## Table of maximum zone-centre phonon frequency without LO shift and shear modulus for crystals that contain nickel

The table lists the maximum zone-centre phonon frequency without LO shift and shear modulus of 7 crystals that contain nickel, as calculated with MACE-MPA-0 in MACE.

| crystal | structure | max. phonon at Γ, no LO shift (cm⁻¹) | shear modulus (GPa) |
|---|---|---|---|
| MnFeNi9Pt | P3m1 | 266 | 94.1 |
| MnFe2Ni | P4/mmm | 264 | 93.5 |
| Fe6NiCu | P4/mmm | 263 | 48.8 |
| NiRuGe2 | P2_1 | 250 | 61.0 |
| CoNi3Cu2Sn2 | Pm | 221 | 50.9 |
| NiAu2PdSn4 | P-3m1 | 205 | 27.5 |
| Ni4Ag2Au3Sn3 | P-3m1 | 177 | 16.9 |

Among the crystals listed, the maximum zone-centre phonon frequency without LO shift is highest for MnFeNi9Pt at 266 cm⁻¹ and lowest for Ni4Ag2Au3Sn3 at 177 cm⁻¹. The maximum zone-centre phonon frequency without LO shift mostly increases along with the shear modulus. NiRuGe2 does not follow this tendency. Compared with Fe6NiCu, it has the higher shear modulus (61.0 GPa against 48.8 GPa), but the lower maximum zone-centre phonon frequency without LO shift (250 cm⁻¹ against 263 cm⁻¹). Averaged over the 3 crystals that contain tin, the maximum zone-centre phonon frequency without LO shift is 201 cm⁻¹. Over the other crystals it is 261 cm⁻¹.